All of the numbers in the following table come from calculations with r2SCAN, run in the unnamed code. They give the density of states near the Fermi level and work function of 9 films that contain boron. Before these calculations, the crystal structures had already been relaxed with a different method, PBEsol.

```json
[
  {"crystal": "Co3B(010)", "crystal structure": "Pnma", "film": "9.8 Å", "DOS within 0.2 eV of the Fermi level (states/eV per atom)": 0.7, "work function (eV)": 4.093},
  {"crystal": "FeCoB(110)", "crystal structure": "Fmmm", "film": "3.6 Å", "DOS within 0.2 eV of the Fermi level (states/eV per atom)": 0.4, "work function (eV)": 4.247},
  {"crystal": "Th3B2C3(110)", "crystal structure": "P2/m", "film": "7.8 Å", "DOS within 0.2 eV of the Fermi level (states/eV per atom)": 0.3, "work function (eV)": 2.649},
  {"crystal": "NiB(001)", "crystal structure": "Cmcm", "film": "7.4 Å", "DOS within 0.2 eV of the Fermi level (states/eV per atom)": 0.3, "work function (eV)": 5.236},
  {"crystal": "Fe2CoNiB2(110)", "crystal structure": "Fmm2", "film": "5.3 Å", "DOS within 0.2 eV of the Fermi level (states/eV per atom)": 0.5, "work function (eV)": 4.314},
  {"crystal": "FeOsMoB4(001)", "crystal structure": "–", "film": "12 Å, Os at the surface", "DOS within 0.2 eV of the Fermi level (states/eV per atom)": 0.4, "work function (eV)": 5.233},
  {"crystal": "MnFe2Ni3B3(010)", "crystal structure": "–", "film": "8 Å, Mn at the surface", "DOS within 0.2 eV of the Fermi level (states/eV per atom)": 0.4, "work function (eV)": 3.681},
  {"crystal": "AlB2AsP2(11-20)", "crystal structure": "P3m1", "film": "10.0 Å", "DOS within 0.2 eV of the Fermi level (states/eV per atom)": 0.1, "work function (eV)": 4.616},
  {"crystal": "Mn5Fe3Ru2B10(100)", "crystal structure": "–", "film": "7 Å, Ru at the surface", "DOS within 0.2 eV of the Fermi level (states/eV per atom)": 0.4, "work function (eV)": 4.762}
]
```

Reading down the column, we find that the work function is largest for NiB(001), at 5.236 eV, and smallest for Th3B2C3(110), at 2.649 eV. For these crystals, the density of states near the Fermi level varies without any clear link to the work function.